# Band gaps of crystals that contain nitrogen

Calculations with HSE03 in VASP give the band gaps of the 6 crystals that contain nitrogen listed in the table below. Before these calculations were made, the structures were relaxed with PBEsol, a different method. The mean atomic mass needs no calculation of this kind, since the formula determines it.

```
crystal           band gap (eV)  mean atomic mass (u)
ZrSi2N4 (spinel)            4.1                  29.1
B2PN (Pmc2_1)               1.5                  16.7
Ga2PN (Pmc2_1)              0.9                  46.1
Na3N (P6_3/mmc)             0.0                  20.7
Y2Sc2InN5 (Cm)              1.5                  45.3
Al2PN (Pmc2_1)              1.2                  24.7
```

- The band gap spans a range from 0.0 eV for Na3N up to 4.1 eV for ZrSi2N4.
- One looks in vain here for a clear link between the mean atomic mass and the band gap.
- Along the series B2PN 1.5 eV, Al2PN 1.2 eV, Ga2PN 0.9 eV, in which a single element moves down its group, the band gap goes down with every step.